### Results for crystals with the fcc structure: density of states at the Fermi level and Poisson's ratio

Listed here are the density of states at the Fermi level and Poisson's ratio of 8 crystals with the fcc structure, as obtained from PBE calculations run in CP2K 2026.2.

```
crystal  DOS at the Fermi level (states/eV per atom)  Poisson's ratio
Pd                                              2.61            0.377
Pt                                              2.12            0.380
Ni                                              1.65            0.292
Rh                                              1.37            0.249
Co                                              1.18            0.290
Ir                                              0.95            0.236
Au                                              0.29            0.432
Ag                                              0.27            0.360
```

No crystal in the table exceeds the density of states at the Fermi level of Pd, which is 2.61 states/eV per atom, and none falls below that of Ag, which is 0.27 states/eV per atom. Knowing the Poisson's ratio of a crystal in this table tells little about its density of states at the Fermi level.